Sheets that contain oxygen: calculated band gap, ionisation energy and electron affinity

For 7 sheets that contain oxygen, the band gap, ionisation energy and electron affinity were computed with LDA. The program used was SIESTA. The table summarises the results. These calculations start from crystal structures that had been relaxed with r2SCAN+rVV10.

```
crystal            form  band gap (eV)  ionisation energy (eV)  electron affinity (eV)
B2O3           4 layers            4.4                    7.65                     3.2
TiGeO3     single layer            1.7                    5.89                     4.2
HfSnO3         2 layers            2.5                    5.08                     2.6
MgH2O2     single layer            3.9                    4.74                     0.8
NbSn2BiO6  single layer            2.7                    5.62                     2.9
Hg2MoO4        2 layers            2.1                    6.58                     4.5
WMoO6          2 layers            1.2                    8.72                     7.5
```

Broadly speaking, the band gap decreases as the electron affinity increases in this set, so that a larger electron affinity generally means a smaller band gap. Not every crystal fits this picture. For B2O3 the electron affinity is 3.2 eV, which is larger than the 2.6 eV of HfSnO3, but for HfSnO3 the band gap is 2.5 eV, and that of B2O3, 4.4 eV, is larger. Among these crystals, the band gap is largest for B2O3 and smallest for WMoO6, with values of 4.4 eV and 1.2 eV respectively.